Comparing band gap, electron affinity and ionisation energy among films with (11-20) faces

The table below lists the band gap, electron affinity and ionisation energy of 6 films with (11-20) faces. All values were calculated with vdW-DF-cx in VASP 6.6.1. These calculations start from crystal structures that had been relaxed with r2SCAN.

```
crystal          crystal structure    film  band gap (eV)  electron affinity (eV)  ionisation energy (eV)
ZnHgTeSe(11-20)               P3m1   6.5 Å           1.30                     4.3                   5.592
SrBi2O6(11-20)               P-31m  11.1 Å           0.91                     6.1                   6.996
InBiTe2(11-20)                R-3m   4.5 Å           0.58                     4.0                   4.545
LiBC(11-20)               P6_3/mmc   4.1 Å           0.30                     3.7                   3.987
AlBSbN(11-20)                 P3m1   6.8 Å           0.35                     4.1                   4.498
InP(11-20)                wurtzite  10.4 Å           1.23                     4.1                   5.371
```

Among these crystals, the ionisation energy is highest for SrBi2O6(11-20) and lowest for LiBC(11-20), with values of 6.996 eV and 3.987 eV respectively. In most cases, a crystal whose ionisation energy is higher also has an electron affinity that is larger. The tendency does not hold for every pair. Compare InBiTe2(11-20) and AlBSbN(11-20): InBiTe2(11-20) has the higher ionisation energy (4.545 eV against 4.498 eV), while its electron affinity is smaller (4.0 eV against 4.1 eV).